**A table of crystals that contain cobalt with their minimum optical phonon frequency, elastic constant C33 and elastic constant C13**

For 11 crystals that contain cobalt, the minimum optical phonon frequency, elastic constant C33 and elastic constant C13 given below were calculated with PET-OMat-S using UPET.

| crystal | structure | min. optical phonon at Γ (cm⁻¹) | C33 (GPa) | C13 (GPa) |
|---|---|---|---|---|
| Co3Cu4 | R-3m | 52.6 | 283.9 | 85.6 |
| HfCoO3 | R-3 | 111.0 | 196.9 | 88.7 |
| Fe3CoN | R3m | 108.3 | 197.6 | 109.7 |
| Co2Ni6Si3Ge | P3m1 | 73.3 | 310.8 | 112.2 |
| LuCo3P2 | P6/mmm | 73.4 | 374.4 | 113.9 |
| VCo2 | CdI2 type | 67.4 | 338.1 | 120.9 |
| MnCoNi3Pd3 | P4mm | 110.6 | 201.7 | 124.0 |
| Mn2CoNi | P4/mmm | 183.1 | 235.3 | 132.6 |
| TiAlCoIr | P4mm | 139.5 | 232.1 | 161.0 |
| Mn5Co4Pd | P4/mmm | 76.3 | 295.0 | 169.8 |
| TaCo2Ag | P4/mmm | 91.3 | 307.8 | 173.1 |

Of all entries, Mn2CoNi has the highest minimum optical phonon frequency (183.1 cm⁻¹) and Co3Cu4 has the lowest (52.6 cm⁻¹). A higher elastic constant C33 tends to go with a lower minimum optical phonon frequency in this table. For LuCo3P2 and Co3Cu4, the elastic constant C33 is 374.4 GPa and 283.9 GPa, and the minimum optical phonon frequency is 73.4 cm⁻¹ and 52.6 cm⁻¹. Here the crystal with the higher elastic constant C33 has the higher minimum optical phonon frequency, against the tendency. Mn2CoNi and Fe3CoN also do not follow the rule. Judged by elastic constant C33, Mn2CoNi ranks above Fe3CoN (235.3 GPa against 197.6 GPa), whereas its minimum optical phonon frequency is higher than that of Fe3CoN, at 183.1 cm⁻¹ compared with 108.3 cm⁻¹. Of the crystals listed, 3 contain manganese. Their mean minimum optical phonon frequency is 123.3 cm⁻¹, compared with 89.6 cm⁻¹ for the others.